**Calculated Fermi velocity, maximum zone-centre phonon frequency without LO shift and minimum optical phonon frequency of crystals with the Heusler structure that contain platinum**

The table lists the Fermi velocity, maximum zone-centre phonon frequency without LO shift and minimum optical phonon frequency of 13 crystals with the Heusler structure that contain platinum, calculated with PBEsol in VASP.

\begin{tabular}{lrrr}
\hline
crystal & mean Fermi velocity (×10⁵ m/s) & max. phonon at Γ, no LO shift (cm⁻¹) & min. optical phonon at Γ (cm⁻¹) \\
\hline
AlCu2Pt & 10.30 & 260 & 165.37 \\
MnPt2Sn & 6.46 & 179 & 64.29 \\
LiZrPt2 & 7.51 & 377 & 94.38 \\
PtRu2W & 3.85 & 184 & 113.39 \\
FeCoPt2 & 2.47 & 209 & 89.09 \\
LiAl2Pt & 10.01 & 431 & 196.71 \\
HfPt2Sn & 6.47 & 142 & 40.24 \\
CaCdPt2 & 6.57 & 236 & 71.22 \\
ScInPt2 & 7.49 & 221 & 65.67 \\
LiIn2Pt & 10.82 & 306 & 112.99 \\
LiGa2Pt & 10.74 & 350 & 136.00 \\
BePt2Ge & 6.37 & 254 & 90.91 \\
TiCu2Pt & 2.87 & 248 & 158.05 \\
\hline
\end{tabular}

As a tendency, the Fermi velocity is higher in those crystals whose maximum zone-centre phonon frequency without LO shift is higher. Compare TiCu2Pt and HfPt2Sn: the first has the higher maximum zone-centre phonon frequency without LO shift, 248 cm⁻¹ against 142 cm⁻¹, but its Fermi velocity is lower, 2.87 ×10⁵ m/s against 6.47 ×10⁵ m/s. LiAl2Pt and LiIn2Pt form a second exception: LiAl2Pt has the higher maximum zone-centre phonon frequency without LO shift (431 cm⁻¹ against 306 cm⁻¹), yet its Fermi velocity is lower (10.01 ×10⁵ m/s against 10.82 ×10⁵ m/s). The mean Fermi velocity is 9.77 ×10⁵ m/s for the 4 crystals that contain lithium and 5.87 ×10⁵ m/s for the others.